## Properties of crystals of space group P31m that contain tellurium: shear modulus, effective hole mass, Debye temperature and lattice parameter a

This table contains shear modulus, effective hole mass, Debye temperature and lattice parameter a of 8 crystals of space group P31m that contain tellurium, computed at the PBEsol level with the unnamed code.

```
crystal	shear modulus (GPa)	hole mass (mₑ)	elastic Debye temperature (K)	a (Å)
Li2Al3AgTe6	14	0.36	189	6.9730
Zn5CdTe6	22	0.21	209	7.4950
MgZn2Cd3Te6	16	0.23	178	7.7530
Mg3ZnCd2Te6	13	0.28	175	7.8224
Zn6Te3SeS2	26	0.22	258	7.0453
Mg3Zn2CdTe6	14	0.28	184	7.7194
Mg2ZnCd3Te6	14	0.27	171	7.8431
Be5CdTe6	33	0.33	286	7.0145
```

Where the Debye temperature is higher, the lattice parameter a is usually smaller. Not all crystals follow this pattern. For Zn6Te3SeS2, the Debye temperature is 258 K and thus higher than the 189 K of Li2Al3AgTe6, while the lattice parameter a of Zn6Te3SeS2 (7.0453 Å) is larger than that of Li2Al3AgTe6 (6.9730 Å). The lattice parameter a is largest for Mg2ZnCd3Te6 and smallest for Li2Al3AgTe6, with values of 7.8431 Å and 6.9730 Å respectively. Averaged over the 4 crystals that contain magnesium, the lattice parameter a is 7.7845 Å. The remaining crystals average 7.1319 Å.